Crystals that contain tungsten: calculated Fermi velocity and volume per atom

Using PBEsol calculations run in the unnamed plane-wave code, the Fermi velocity and volume per atom were determined for 9 crystals that contain tungsten. The results are shown below.

| crystal | structure | mean Fermi velocity (×10⁵ m/s) | volume per atom (Å³) |
|---|---|---|---|
| TiW2 | Fmmm | 4.63 | 15.67 |
| TiWBC | R3m | 4.50 | 10.44 |
| NiPtW2 | Pmmm | 3.56 | 14.12 |
| NbAlRhW | P4mm | 3.01 | 15.29 |
| Ta2W | I4/mmm | 5.42 | 16.91 |
| WMoSi | half-Heusler | 5.05 | 17.31 |
| RuWGe2 | Heusler | 3.56 | 14.27 |
| TiWPC | R3m | 3.92 | 12.45 |
| TiWC2 | R-3m | 6.12 | 10.01 |

No clear relation between the volume per atom and the Fermi velocity is apparent in this table. The Fermi velocity ranges from 3.01 ×10⁵ m/s for NbAlRhW to 6.12 ×10⁵ m/s for TiWC2.